# Films with (11-20) faces and their band gap and ionisation energy

This section treats 12 films with (11-20) faces. The table gives their band gap and ionisation energy, each computed with PW91 in SIESTA. Before these calculations, we relax the crystal structures with PBE.

| crystal | crystal structure | film | band gap (eV) | ionisation energy (eV) |
|---|---|---|---|---|
| Li2TaSbO6(11-20) | R-3 | 5.2 Å | 2.45 | 6.6 |
| BaCuP(11-20) | P6_3/mmc | 8.5 Å | 0.52 | 2.6 |
| Al2PN(11-20) | P3m1 | 5.2 Å | 1.41 | 5.3 |
| ZnSiN2(11-20) | R3m | 4.6 Å | 1.03 | 5.4 |
| AlInCdO4(11-20) | R3m | 8.4 Å | 1.12 | 5.8 |
| Sn4PbTe2S3(11-20) | R3m | 6.5 Å | 0.57 | 4.4 |
| Si5Ge(11-20) | P3m1 | 3.9 Å, H-capped | 2.17 | 5.2 |
| GaInN2(11-20) | R3m | 10.2 Å | 0.67 | 5.2 |
| InBPN(11-20) | P3m1 | 6.8 Å | 0.54 | 4.8 |
| CaHCl(11-20) | P6_3/mmc | 3.8 Å | 3.11 | 5.5 |
| LiO(11-20) | P6_3/mmc | 4.7 Å | 1.83 | 4.4 |
| NaHClF(11-20) | R3m | 6.1 Å | 4.97 | 6.6 |

The band gap spans a range from 0.52 eV for BaCuP(11-20) to 4.97 eV for NaHClF(11-20). Crystals with a higher ionisation energy mostly have a larger band gap as well. Compare ZnSiN2(11-20) with LiO(11-20). The ionisation energy of ZnSiN2(11-20) is higher (5.4 eV against 4.4 eV), while its band gap is smaller (1.03 eV against 1.83 eV). Averaged over the 3 crystals that contain indium, the band gap is 0.78 eV. For the rest of the table it is 2.01 eV. For ZnSiN2(11-20) the ionisation energy is 5.4 eV, for CaHCl(11-20) it is 5.5 eV, almost the same. The band gap, in contrast, differs clearly: 1.03 eV and 3.11 eV.